In FLEUR MaX-R8.1, with PBEsol, the band gaps were calculated for 9 crystals of space group Cm, and the table reports the results. The column of mean atomic mass needs no calculation, since it follows from the formula.

| crystal | mean atomic mass (u) | band gap (eV) |
|---|---|---|
| CsSrCl3 | 65 | 4.99 |
| CsSrBr3 | 92 | 4.19 |
| CsSrI3 | 120 | 3.66 |
| YInN2 | 58 | 1.18 |
| CdHgSn2Te4 | 133 | 0.40 |
| Ga2HgSn | 115 | 0.00 |
| Zr2HfWC4 | 74 | 0.00 |
| Ta3V3AsP5 | 77 | 0.00 |
| Zr3Hf3SiC2N3 | 75 | 0.00 |

Along the series CsSrCl3 4.99 eV, CsSrBr3 4.19 eV, CsSrI3 3.66 eV, where one element moves down its group, the band gap falls at each step. Between the band gap and the mean atomic mass, no clear relation can be seen in these results. Of the entries, 3 contain strontium, and their mean band gap is 4.28 eV, compared with 0.26 eV for the remaining crystals.